The table below lists 19 point defects in crystals that contain oxygen with their maximum gap near the Fermi level and maximum atomic spin moment. All values were calculated with WC in GPAW 26.7.0. Before running these calculations, we relaxed all structures with r2SCAN.

```
crystal  crystal structure                                      defect  max. gap near the Fermi level (eV)  max. spin moment of an atom (μB)
NbAlO4                C2/m                                      25% Sn                               3.180                               0.4
ZrO2                Pca2_1                                      25% Cd                               3.146                               0.3
NaReO4              I4_1/a                                     12.5% N                               2.186                               0.2
Sn2O3                    –           Bi-doped, sheet, cell of 30 atoms                               2.152                               0.1
NaIO2F2               Cmcm                  Hg-doped, cell of 24 atoms                               2.275                               0.4
LiIO3                 P6_3                  Co-doped, cell of 30 atoms                               2.087                               1.8
MgTiO3                   –  Ti-on-Mg antisite, sheet, cell of 30 atoms                               2.617                               0.7
TiSiO4               F-43m                   V-doped, cell of 24 atoms                               2.788                               0.7
Sn2SO3                R-3m  Sn vacancy (6-fold site), cell of 23 atoms                               1.695                               0.5
Ta2O5                 Pmmn                                      25% Al                               1.002                               0.6
WO3                 P6/mmm                                    16.7% Pt                               0.447                               0.5
ScTaO4                P2_1                                     12.5% N                               1.858                               0.3
YNbO4                 C2/c                                     12.5% N                               2.249                               0.3
HfO2              P4_2/mnm                Hf vacancy, cell of 23 atoms                               3.611                               0.5
YAsO4               I4_1/a                  Hf-doped, cell of 24 atoms                               1.834                               0.2
AlBO3                 R-3c                  Zn-doped, cell of 40 atoms                               5.330                               0.1
NbSbO4              Pna2_1                                      25% Sn                               1.223                               0.2
ScAl3O6                 R3                                     16.7% N                               3.325                               0.3
SnO2                rutile                                      25% Na                               1.104                               0.5
```

The maximum gap near the Fermi level ranges from 0.447 eV for WO3 with 16.7% Pt up to 5.330 eV for Zn-doped AlBO3. In this table there is no clear relation between maximum atomic spin moment and maximum gap near the Fermi level.